**Band gaps of crystals that contain oxygen**

With PBE in FLEUR, the band gaps were calculated for 9 crystals that contain oxygen. The results are listed in the table. For the structures, an earlier relaxation with PBEsol was used. The mean atomic mass is not a result of the calculations. It follows from the formula.

```
crystal    structure  band gap (eV)  mean atomic mass (u)
Sr2HfTaO6     P4/mmm           0.00                  63.1
TaMoCO          P3m1           0.00                  76.2
SnSO          P4/nmm           0.00                  55.6
CaZnO2         P-4m2           1.34                  34.4
HfTiO4          R-3m           1.54                  48.4
Hf2GeSnO8       Immm           2.08                  56.4
Mg2ZnO3         C2/m           2.79                  27.0
LaScAl2O6      I-42m           3.13                  33.4
CaZrO3          P4mm           3.48                  35.9
```

Compare SnSO and Hf2GeSnO8. Their mean atomic mass is close (55.6 u, 56.4 u). Their band gap clearly differs (0.00 eV, 2.08 eV). A tendency is seen between mean atomic mass and band gap. Where the mean atomic mass is higher, the band gap is mostly smaller. Hf2GeSnO8 is an exception. Its mean atomic mass is higher than that of CaZnO2 (56.4 u against 34.4 u). Yet its band gap, 2.08 eV, is larger than that of CaZnO2, 1.34 eV.

Measured band gaps are usually larger than those calculated with PBE.